**Values of maximum gap near the Fermi level and defect formation energy in fluorine vacancies**

For 8 fluorine vacancies, the maximum gap near the Fermi level and defect formation energy were calculated with PBE in Quantum ESPRESSO and are given below.

```
crystal  crystal structure                                                                              defect  max. gap near the Fermi level (eV)  defect formation energy (eV)
MgHgF4                Cmmm  F vacancy (2-fold site), −0.8% biaxial strain in the (100) plane, cell of 23 atoms                               1.778                           3.6
InHF2               P4/mmm                                                         F vacancy, cell of 31 atoms                               0.951                           3.6
TlBiF4                P2_1                                           F vacancy (site 2 of 4), cell of 23 atoms                               1.829                           4.4
CsRbClF               P4mm                                                         F vacancy, cell of 31 atoms                               4.382                           5.6
VF2               P4_2/mnm                                                         F vacancy, cell of 23 atoms                               0.215                           5.6
BaSrF4                R-3m                                           F vacancy (4-fold site), cell of 23 atoms                               4.923                           6.4
CaF2              fluorite                                                         F vacancy, cell of 23 atoms                               5.317                           6.6
LiF                 I4/mmm                F vacancy, +0.5% biaxial strain in the (001) plane, cell of 31 atoms                               5.792                           7.0
```

- The defect formation energy follows the maximum gap near the Fermi level in most cases: a larger maximum gap near the Fermi level, a higher defect formation energy.
- The trend does not hold for the F vacancy in MgHgF4 compared with the F vacancy in VF2. With a maximum gap near the Fermi level of 1.778 eV against 0.215 eV, the F vacancy in MgHgF4 still has the lower defect formation energy, 3.6 eV against 5.6 eV.
- The maximum gap near the Fermi level ranges from 0.215 eV for the F vacancy in VF2 to 5.792 eV for the F vacancy in LiF.

All defects are neutral. Energies refer to exchange of atoms with the pure elements.